# Table of Fermi velocity and density of states near the Fermi level for crystals of space group Cmcm

I calculated the Fermi velocity and density of states near the Fermi level of 7 crystals of space group Cmcm with r2SCAN, using VASP, and the values are collected in the table below. I should mention that the geometries were relaxed beforehand with PBEsol. I added the mean atomic mass for comparison, but it comes straight from the formula rather than from the calculations.

\begin{tabular}{lrrr}
\hline
crystal & mean atomic mass (u) & mean Fermi velocity (×10⁵ m/s) & DOS within 0.2 eV of the Fermi level (states/eV per atom) \\
\hline
CePt & 168 & 1.6 & 2.6 \\
LaPt & 167 & 5.6 & 0.7 \\
HfAl & 103 & 5.3 & 0.5 \\
CaSn & 79 & 4.6 & 0.4 \\
CaGe & 56 & 4.5 & 0.4 \\
MoB & 53 & 6.2 & 0.4 \\
CaSi & 34 & 4.0 & 0.4 \\
\hline
\end{tabular}

MoB comes out on top in Fermi velocity at 6.2 ×10⁵ m/s, while CePt sits at the bottom with 1.6 ×10⁵ m/s. As far as I can tell, knowing the density of states near the Fermi level of a crystal in this set tells you little about its Fermi velocity. When only one element is replaced by the next one down its group, I see the Fermi velocity increase each time: CaSi 4.0 ×10⁵ m/s, CaGe 4.5 ×10⁵ m/s, CaSn 4.6 ×10⁵ m/s.